In this example, 7 crystals of three elements are compared. Their maximum atomic spin moment, density of states near the Fermi level and degree of spin polarisation near the Fermi level were calculated with PBE, using CP2K. The structures were not relaxed in these calculations. They had already been relaxed with rVV10. No calculation is needed for the mean atomic mass, since it follows from the formula of each crystal.

| crystal | structure | max. spin moment of an atom (μB) | DOS within 0.2 eV of the Fermi level (states/eV per atom) | degree of spin polarisation (%) | mean atomic mass (u) |
|---|---|---|---|---|---|
| Re2TeS3 | P3m1 | 0.4 | 0.75 | 11.1 | 99.37 |
| ReMoS4 | P-6m2 | 0.5 | 0.50 | 31.6 | 68.40 |
| ReSn2S6 | P-3m1 | 1.0 | 0.29 | 38.6 | 68.44 |
| ReTeSe | P-3m1 | 0.8 | 0.71 | 42.6 | 130.93 |
| TiVTe4 | P2/m | 2.0 | 0.57 | 56.5 | 101.53 |
| VSnS4 | C2/m | 1.2 | 0.49 | 65.1 | 49.65 |
| HfVS4 | C2/m | 1.4 | 0.48 | 92.7 | 59.61 |

In general, the degree of spin polarisation near the Fermi level tends to be higher where the maximum atomic spin moment is larger. This is a tendency, not a strict rule. Not all crystals follow the trend, as ReSn2S6 and ReTeSe show. The maximum atomic spin moment is larger for ReSn2S6 (1.0 μB versus 0.8 μB), but the degree of spin polarisation near the Fermi level of ReSn2S6, 38.6 %, is lower than that of ReTeSe, 42.6 %.

The maximum atomic spin moment ranges from 0.4 μB for Re2TeS3 to 2.0 μB for TiVTe4. The table can be split into the 4 crystals that contain rhenium and the rest. The mean maximum atomic spin moment is 0.7 μB for the first group and 1.5 μB for the second.